## Crystals of space group P3m1 that contain germanium: band gaps

Listed below are 7 crystals of space group P3m1 that contain germanium together with their band gaps. The values come from SCAN calculations performed in VASP 6.6.1. The geometries were taken from an earlier relaxation performed with r2SCAN. The mean atomic mass is not a calculated result but follows directly from the chemical formula.

| crystal | mean atomic mass (u) | band gap (eV) |
|---|---|---|
| Ge2Pb5C3 | 121.73 | 0.00 |
| Pd3Pt2Ge2Sn3 | 121.08 | 0.00 |
| SiGe2 | 57.78 | 0.34 |
| Si5Ge3 | 44.79 | 0.60 |
| HfSi2GeO8 | 36.27 | 4.73 |
| ZrSi2GeO8 | 29.00 | 4.74 |
| TiSi2GeO8 | 25.39 | 4.87 |

There is a general tendency for the band gap to decrease as the mean atomic mass increases, with some departures from it. Replacing one element by the next one down its group lowers the band gap at each step: TiSi2GeO8 4.87 eV, ZrSi2GeO8 4.74 eV, HfSi2GeO8 4.73 eV. Averaged over the 3 crystals that contain oxygen, the band gap is 4.78 eV. The remaining crystals average 0.23 eV.